# Table of volume per atom, elastic constant C11 and shear modulus for crystals of space group P4/mmm

UPET was used with PET-OMat-S for all entries. The table holds volume per atom, elastic constant C11 and shear modulus. It covers 7 crystals of space group P4/mmm.

| crystal | volume per atom (Å³) | C11 (GPa) | shear modulus (GPa) |
|---|---|---|---|
| Re2MoO9 | 13.710 | 577.6 | 124.3 |
| Ga3InN4 | 10.735 | 367.0 | 109.3 |
| TiTaNb2N4 | 10.682 | 422.2 | 97.5 |
| Ba2TaRuO6 | 13.771 | 292.4 | 87.7 |
| Ti3Nb2MoN6 | 10.242 | 424.0 | 71.1 |
| Al4CuPd | 16.968 | 176.6 | 45.0 |
| LaZnPt2 | 19.556 | 109.2 | 23.1 |

Compare the elastic constant C11 with the shear modulus. Crystals with a higher elastic constant C11 mostly have a higher shear modulus too. This is a tendency, not a rule. Not every pair fits. Ti3Nb2MoN6 has the higher elastic constant C11, 424.0 GPa compared with 367.0 GPa for Ga3InN4. Its shear modulus, 71.1 GPa, is lower than the 109.3 GPa of Ga3InN4.